**Computed electron affinity, band gap, surface energy and ionisation energy of selected films that contain lithium**

Using Quantum ESPRESSO 7.5 with PBEsol, the electron affinity, band gap, surface energy and ionisation energy of 8 films that contain lithium were calculated, and they are listed in the following table.

| crystal | crystal structure | film | electron affinity (eV) | band gap (eV) | surface energy (J/m²) | ionisation energy (eV) |
|---|---|---|---|---|---|---|
| LiInF4(010) | Pbcn | 11.7 Å | 6.111 | 3.209 | 0.58 | 9.3 |
| LiF(110) | rock salt | 9.9 Å | 1.018 | 6.167 | 0.84 | 7.2 |
| Li2TiO3(010) | Immm | 3.9 Å | 2.684 | 3.366 | 0.56 | 6.0 |
| LiMnPO4(100) | I-4 | 9.7 Å | 3.863 | 1.639 | 0.62 | 5.5 |
| LiAsSe2(110) | C2/m | 16.2 Å | 4.782 | 0.255 | 0.18 | 5.0 |
| Li4PC2N3(110) | Amm2 | 6.0 Å | 1.704 | 3.042 | 0.16 | 4.7 |
| LiSbTe2(11-20) | P-3m1 | 4.3 Å | 3.667 | 0.956 | 0.32 | 4.6 |
| Li3AgPCl(11-20) | R3m | 14.2 Å | 2.844 | 1.514 | −0.63 | 4.4 |

The ionisation energy and the surface energy tend to rise together: a higher ionisation energy usually goes with a higher surface energy. Compared with LiF(110), LiInF4(010) has a higher ionisation energy (9.3 eV against 7.2 eV) but a lower surface energy (0.58 J/m² against 0.84 J/m²), which runs against the trend.

The 3 crystals that contain phosphorus have a mean ionisation energy of 4.9 eV, while the others have one of 6.4 eV. Among these crystals, the ionisation energy is highest for LiInF4(010) (9.3 eV) and lowest for Li3AgPCl(11-20) (4.4 eV).